The table lists 15 films with (111) faces. For each one it gives the mean nearest-neighbour distance, minimum direct gap and ionisation energy. All values were calculated with PBE in Quantum ESPRESSO.

| crystal | crystal structure | film | mean nearest-neighbour distance (Å) | minimum direct gap (eV) | ionisation energy (eV) |
|---|---|---|---|---|---|
| CsRbS(111) | – | 9 Å, Cs at the surface | 3.4167 | 1.8 | 2.48 |
| Rb2S(111) | antifluorite | 13.6 Å | 3.3897 | 1.9 | 2.88 |
| Cu2O(111) | Pn-3m | 12.4 Å | 1.8588 | 0.5 | 4.75 |
| Ag2O(111) | Pn-3m | 5.6 Å | 2.0858 | 0.7 | 5.42 |
| Si4Cl(111) | – | 13 Å, H-capped, Cl at the surface | 2.2491 | 1.5 | 5.75 |
| PbF2(111) | fluorite | 6.9 Å | 2.4512 | 4.6 | 6.64 |
| Si4F(111) | – | 13 Å, H-capped, F at the surface | 2.0676 | 1.5 | 6.66 |
| Cs2PbCl6(111) | Fm-3m | 12.5 Å | 2.8301 | 1.5 | 6.97 |
| BaCl2(111) | fluorite | 4.3 Å | 3.2182 | 5.1 | 7.00 |
| Cd3Br2F4(111) | – | 10 Å, Br at the surface | 2.4618 | 2.0 | 7.12 |
| BaF2(111) | fluorite | 14.4 Å | 2.6848 | 6.1 | 7.25 |
| SrF2(111) | fluorite | 13.5 Å | 2.5137 | 6.5 | 7.69 |
| CaF2(111) | fluorite | 15.9 Å | 2.3761 | 6.9 | 8.06 |
| Cd3Cl2F4(111) | – | 10 Å, Cl at the surface | 2.4359 | 2.8 | 8.16 |
| CdF2(111) | – | 10 Å, F at the surface | 2.3749 | 3.3 | 8.28 |

CaF2(111) has the largest minimum direct gap in the table, at 6.9 eV. Cu2O(111) has the smallest, at 0.5 eV. Sort the crystals by minimum direct gap, and the ionisation energy mostly climbs along with it.

CsRbS(111) and Ag2O(111) go against the trend. The minimum direct gap is 1.8 eV for CsRbS(111) and 0.7 eV for Ag2O(111). But the ionisation energy is 2.48 eV for CsRbS(111) and 5.42 eV for Ag2O(111), so it is lower for CsRbS(111). 8 crystals in the table contain fluorine. Their mean minimum direct gap is 4.2 eV. For the rest, it is 1.9 eV.